Below, the Fermi velocity, Drude plasma energy and basal-plane phonon-limited resistivity at 300 K are listed for 7 crystals of space group P4/mmm. These values were obtained from calculations with r2SCAN in the unnamed code.

| crystal | mean Fermi velocity (×10⁵ m/s) | Drude plasma energy (eV) | basal-plane phonon-limited resistivity at 300 K (μΩ cm) |
|---|---|---|---|
| MgNbPt2 | 6.230 | 5.542 | 11 |
| NbPtRh2 | 3.832 | 4.854 | 17 |
| TiAl2Co | 3.346 | 4.559 | 14 |
| Ti2NiMo | 3.153 | 4.610 | 27 |
| TiAl2Rh | 4.036 | 4.950 | 20 |
| Ta3In | 4.021 | 3.913 | 23 |
| TaAl2Cu | 6.850 | 5.114 | 8 |

The Fermi velocity ranges from 3.153 ×10⁵ m/s for Ti2NiMo to 6.850 ×10⁵ m/s for TaAl2Cu. Where the Drude plasma energy is higher, the Fermi velocity is mostly higher too. Against this tendency, Ti2NiMo has a higher Drude plasma energy than Ta3In (4.610 eV against 3.913 eV) and still a lower Fermi velocity (3.153 ×10⁵ m/s against 4.021 ×10⁵ m/s).